# Calculated Young's modulus, longitudinal speed of sound and bulk modulus of crystals that contain aluminium

Shown below are 14 crystals that contain aluminium with their Young's modulus, longitudinal speed of sound and bulk modulus. All values were calculated with PBEsol using VASP 6.6.1.

| crystal | Young's modulus (GPa) | longitudinal speed of sound (km/s) | bulk modulus (GPa) |
|---|---|---|---|
| Al2GaBi3 (Imm2) | 55.35 | 3.31 | 42.7 |
| KAl2Ga (F-43m) | 13.99 | 3.78 | 38.7 |
| ScAlAu2 (Heusler) | 72.47 | 3.85 | 131.8 |
| MgAlSbTe (R3m) | 48.58 | 4.15 | 44.0 |
| TiTaAlW (F-43m) | 158.88 | 4.84 | 189.6 |
| ThAl2 (P6/mmm) | 151.80 | 5.01 | 91.7 |
| Al4Ga2Sb3P3 (Pm) | 92.30 | 5.36 | 66.3 |
| AlGa3H12 (R-3m) | 67.90 | 5.79 | 32.7 |
| Al3Ga2As3P2 (R3m) | 110.20 | 5.91 | 76.5 |
| Al8As5P3 (Pm) | 106.01 | 6.42 | 77.5 |
| AlGaPN (Pmn2_1) | 145.63 | 6.98 | 114.2 |
| AlGa2F9 (P-3m1) | 162.95 | 7.58 | 123.3 |
| AlCo3C (Pm-3m) | 327.44 | 7.70 | 256.7 |
| Sc4AlN5 (Immm) | 389.42 | 10.04 | 218.1 |

The longitudinal speed of sound ranges from 3.31 km/s for Al2GaBi3 to 10.04 km/s for Sc4AlN5. As a rule, the crystals with the higher Young's modulus are also those whose longitudinal speed of sound is higher. TiTaAlW and Al8As5P3 go against this tendency. The Young's modulus of TiTaAlW is higher (158.88 GPa against 106.01 GPa), while its longitudinal speed of sound is lower: 4.84 km/s against 6.42 km/s. These calculations say nothing about whether each crystal can be made, and some of the crystals exist only on paper.